This screening covers 7 crystals of space group I4mm that contain ruthenium. For each crystal, the Poisson's ratio and formation energy were computed at the MACE-MPA-0 level using MACE.

```
crystal    Poisson's ratio  formation energy (eV/atom)
CoNiRuSi6            0.396                      -0.403
Al2NiAgRu            0.334                      -0.220
NiCu3Ru              0.334                       0.164
TiAl2RuW             0.304                      -0.419
AlCoRu               0.279                      -0.275
CaRu2AsP             0.274                      -0.799
Al2CoRu              0.242                      -0.638
```

Crystals with a higher formation energy tend to have a higher Poisson's ratio. The trend is not strict. An example against the trend is Al2NiAgRu. Its formation energy of -0.220 eV/atom exceeds the -0.403 eV/atom of CoNiRuSi6. Its Poisson's ratio of 0.334 is nonetheless lower than that of CoNiRuSi6, which is 0.396. The mean formation energy is -0.153 eV/atom for the 3 crystals that contain nickel. It is -0.533 eV/atom for all other crystals listed. Of all crystals listed, NiCu3Ru has the highest formation energy (0.164 eV/atom). CaRu2AsP has the lowest formation energy (-0.799 eV/atom).